For 11 point defects in crystals that contain bromine we calculated the distance to the site's neighbours, substitution energy, change in volume per atom and gap between filled and empty levels with r2SCAN, using the unnamed plane-wave code, and collected the results in the table below.

| crystal | crystal structure | defect | mean distance to neighbours (Å) | substitution energy (eV) | change in volume (%) | gap between filled and empty levels (eV) |
|---|---|---|---|---|---|---|
| K2BrClO6 | R3m | Se-doped, cell of 40 atoms | 1.663 | -1.68 | 0.3 | 0.682 |
| CdSbS2Br | C2/m | Na-doped, cell of 30 atoms | 2.846 | 0.15 | -0.3 | 0.000 |
| Ag3Br2Cl | P-3m1 | Zn-doped, cell of 24 atoms | 2.711 | 0.65 | -0.4 | 0.000 |
| YBi2BrO4 | P4/mmm | I-doped, cell of 32 atoms | 3.727 | 0.67 | 1.8 | 1.822 |
| K2Na3Br5 | I4/mmm | Sr-doped, cell of 50 atoms | 3.039 | 0.99 | 1.7 | 0.000 |
| Ac2BrClO2 | P4mm | I-doped, cell of 24 atoms | 3.765 | 1.40 | 3.8 | 4.715 |
| PbSbS2Br | C2/m | P-doped, cell of 30 atoms | 2.755 | 1.79 | -0.5 | 0.000 |
| Th2BrN2Cl | P2_1/m | Se-doped, cell of 24 atoms | 3.547 | 2.24 | -0.8 | 0.000 |
| Li6BrClO2 | P4/mmm | Mg-doped, cell of 30 atoms | 1.965 | 2.54 | 4.8 | 0.863 |
| KZn2BBr2O3 | R32 | S-doped, cell of 36 atoms | 1.863 | 2.88 | 0.2 | 3.967 |
| SrHBr | P4/nmm | Te-doped, cell of 48 atoms | 3.281 | 3.15 | 1.2 | 0.738 |

As a rule, the gap between filled and empty levels is larger where the change in volume per atom is larger. This is a tendency, not a strict law. Sr-doped K2Na3Br5 and S-doped KZn2BBr2O3 are an example where the tendency fails: the change in volume per atom of Sr-doped K2Na3Br5 is larger (1.7 % against 0.2 %), and still its gap between filled and empty levels, 0.000 eV, is smaller than the 3.967 eV found for S-doped KZn2BBr2O3. Keep in mind that the defects are neutral and that their energies refer to exchange of atoms with the pure elements.